We calculated the volume per atom and formation energy of 7 crystals that contain silicon. The method was r2SCAN+rVV10, and the program was VASP.

```
crystal     structure  volume per atom (Å³)  formation energy (eV/atom)
Si3GeSn2N8         Pm                 12.31                     -0.5250
VWSi4          P4/mmm                 12.93                     -0.3842
W2Si3Ge          Amm2                 13.74                     -0.2051
SiGeC           P-3m1                 14.77                      0.1448
HfTiSi2          Cmmm                 15.86                     -0.4815
SiPb3C2          P3m1                 20.36                      0.5738
SiGe3Pb2         P3m1                 27.95                      0.3230
```

Sorting by formation energy roughly sorts the crystals by volume per atom as well. Where the formation energy is higher, the volume per atom is usually larger. The trend does not hold for W2Si3Ge and HfTiSi2. W2Si3Ge has a higher formation energy than HfTiSi2 (-0.2051 eV/atom and -0.4815 eV/atom). Its volume per atom of 13.74 Å³ is still smaller than the 15.86 Å³ of HfTiSi2.